Table of change in volume per atom and distance to the site's neighbours: point defects in crystals that contain gallium

We calculated change in volume per atom and distance to the site's neighbours for 10 point defects in crystals that contain gallium with PBEsol, running VASP 6.6.1. The values follow.

| crystal | crystal structure | defect | change in volume (%) | mean distance to neighbours (Å) |
|---|---|---|---|---|
| AlGa3Sb4 | Amm2 | 16.7% Pb | 4.99 | 2.89 |
| Al2Ga3SbAs4 | R3m | Ge-doped, cell of 30 atoms | 0.77 | 2.52 |
| GaAlN2 | P-4m2 | 12.5% O | 1.15 | 1.95 |
| GaInSbAs | P3m1 | Hg-doped, cell of 36 atoms | 0.77 | 2.71 |
| GaIn2Sb3 | Imm2 | Cd-doped, cell of 30 atoms | 0.77 | 2.78 |
| Al2Ga3As5 | R3m | P-doped, cell of 30 atoms | -0.81 | 2.38 |
| GaB4P2N3 | R3m | Al-doped, cell of 40 atoms | -0.36 | 1.82 |
| Ga3In2N5 | R3m | 20% O | 1.07 | 2.15 |
| Al3Ga3SbAs3P2 | P31m | Zn-doped, cell of 36 atoms | -0.24 | 2.44 |
| GaIn2N3 | P6_3mc | 16.7% C | 1.17 | 2.13 |

Knowing the distance to the site's neighbours of a crystal here says little about its change in volume per atom.